Work function and mean nearest-neighbour distance of films that contain phosphorus

Here, 8 films that contain phosphorus are listed with their work function and mean nearest-neighbour distance. Each value was computed with PBEsol in the unnamed plane-wave code.

```
crystal             crystal structure                     film  work function (eV)  mean nearest-neighbour distance (Å)
NiP2(001)                        Pa-3                    8.1 Å               4.977                               2.1650
Fe2As3P(100)                        –   10 Å, P at the surface               4.884                               2.2390
AlGaPN(11-20)                     R3m                    5.1 Å               4.567                               1.9161
Al3SbP2(110)                        –  12 Å, Sb at the surface               4.389                               2.3862
Ca2Mg3Cu20P10(001)                  –   9 Å, Ca at the surface               4.220                               2.3149
Hf3P2(010)                       Pnma                    5.3 Å               3.921                               2.5696
ZrVP(001)                        Pnma                   15.6 Å               3.878                               2.4863
Sr3P2(10-10)                    P-3m1                    4.4 Å               2.731                               2.9354
```

Crystals with a larger work function tend to have a smaller mean nearest-neighbour distance. This is a general trend and not a strict rule. The trend does not hold for NiP2(001) and AlGaPN(11-20). NiP2(001) has a work function of 4.977 eV, while AlGaPN(11-20) has 4.567 eV. However, NiP2(001) has a mean nearest-neighbour distance of 2.1650 Å, which is larger than the 1.9161 Å of AlGaPN(11-20).